**Calculated electron affinity and band gap for sheets that contain tin**

Calculations with PBEsol in GPAW gave the electron affinity and band gap of 7 sheets that contain tin, which are collected in the table. The structures used were those relaxed previously with PBE+D3(BJ), a separate method.

```
crystal,form,electron affinity (eV),band gap (eV)
TiSn2S6,single layer,5.9,0.50
BaSnF4,single layer,1.5,4.16
HfSnS4,2 layers,6.3,0.23
SnSeS,2 layers,5.3,0.77
PtSnS4,3 layers,5.0,1.02
PtSnSe4,single layer,4.7,0.76
SnO,single layer,2.5,2.96
```

The data indicate that a smaller band gap is usually found alongside a larger electron affinity. Compared with PtSnSe4, SnSeS has a larger electron affinity, 5.3 eV against 4.7 eV. Its band gap, however, is larger: 0.77 eV against 0.76 eV.